The table lists the elastic constant C33, volume per atom, density and formation energy of 13 crystals of three elements, calculated with SevenNet-l3i5 in SevenNet.

| crystal | C33 (GPa) | volume per atom (Å³) | density (g/cm³) | formation energy (eV/atom) |
|---|---|---|---|---|
| Gd2BiN (P4/nmm) | 126.07 | 23.88 | 9.34 | -1.2525 |
| AlCu2Ag (P3m1) | 152.76 | 14.09 | 7.72 | -0.0809 |
| Mo2GeSn (P3m1) | 149.01 | 20.66 | 7.70 | 0.3221 |
| Hg2SeS (P6_3mc) | 71.64 | 28.97 | 7.34 | -0.1675 |
| RbIn6Ag4 (P-6m2) | 48.33 | 25.42 | 7.16 | -0.0910 |
| Nb2GeC (P3m1) | 281.58 | 17.13 | 6.55 | 0.0190 |
| Ag2BC2 (I4/mmm) | 126.53 | 12.76 | 6.52 | 1.1649 |
| NbAlO2 (R-3m) | 675.75 | 10.14 | 6.22 | -1.8727 |
| TaGe3Sn4 (P3m1) | 84.29 | 29.57 | 6.13 | 0.3974 |
| MgOsP2 (R3m) | 90.71 | 20.74 | 5.53 | -0.0915 |
| TiAgS2 (R3m) | 106.33 | 17.61 | 5.18 | -0.8528 |
| Ba2CuTe3 (P-6) | 18.49 | 48.29 | 4.13 | -0.9349 |
| Sc2ZnO4 (R3m) | 223.16 | 12.61 | 4.13 | -2.8509 |

Elastic constant C33: maximum 675.75 GPa (NbAlO2), minimum 18.49 GPa (Ba2CuTe3). Crystals with a higher elastic constant C33 mostly have a smaller volume per atom. This does not hold for Nb2GeC and Ag2BC2. The elastic constant C33 of Nb2GeC, 281.58 GPa, exceeds the 126.53 GPa of Ag2BC2, but the volume per atom of Nb2GeC is larger: 17.13 Å³ against 12.76 Å³. A further counterexample is TaGe3Sn4 compared with RbIn6Ag4. Its elastic constant C33 is higher (84.29 GPa against 48.33 GPa), and its volume per atom is nevertheless larger (29.57 Å³ against 25.42 Å³).